## The maximum atomic spin moment and outward shift of the neighbours of point defects in crystals that contain manganese from calculation

For 9 point defects in crystals that contain manganese, the maximum atomic spin moment and outward shift of the neighbours listed in the table are results of calculations carried out with the unnamed plane-wave code at the r2SCAN level.

| crystal | crystal structure | defect | max. spin moment of an atom (μB) | mean outward shift of neighbours (Å) |
|---|---|---|---|---|
| Mn2ZnO6 | P-31m | O vacancy, cell of 26 atoms | 2.440 | 0.275 |
| Cs2MnTe2 | Ibam | Te vacancy, cell of 29 atoms | 4.501 | -0.304 |
| BaMn2Sb2 | I4/mmm | Sb vacancy, cell of 24 atoms | 4.256 | -0.292 |
| MnPt7 | Fm-3m | Pt vacancy (site 1 of 3), cell of 31 atoms | 4.267 | -0.062 |
| Sc2MnSe4 | spinel | Sc vacancy, cell of 27 atoms | 4.215 | 0.072 |
| Li2MnN2 | P-3m1 | N vacancy, cell of 44 atoms | 2.941 | 0.046 |
| MnZnNi6 | P4/mmm | Ni-on-Mn antisite, cell of 32 atoms | 3.588 | -0.035 |
| MnPd2 | Pnma | Pd vacancy (site 1 of 2), cell of 23 atoms | 4.209 | -0.035 |
| MnF2 | P4_2/mnm | F vacancy, cell of 23 atoms | 4.272 | -0.104 |

The maximum atomic spin moment spans the range from 2.440 μB for the O vacancy in Mn2ZnO6 to 4.501 μB for the Te vacancy in Cs2MnTe2. In most of these crystals a larger maximum atomic spin moment is matched by a smaller outward shift of the neighbours, although this holds as a tendency rather than a rule. One pair that goes against it is the Sc vacancy in Sc2MnSe4 and the Ni-on-Mn antisite in MnZnNi6. Although the Sc vacancy in Sc2MnSe4 has the larger maximum atomic spin moment, 4.215 μB compared with 3.588 μB, its outward shift of the neighbours of 0.072 Å is larger than the -0.035 Å of the Ni-on-Mn antisite in MnZnNi6. Although the maximum atomic spin moments of the Sb vacancy in BaMn2Sb2 (4.256 μB) and the Pd vacancy in MnPd2 (4.209 μB) are almost equal, their outward shifts of the neighbours differ markedly, at -0.292 Å and -0.035 Å.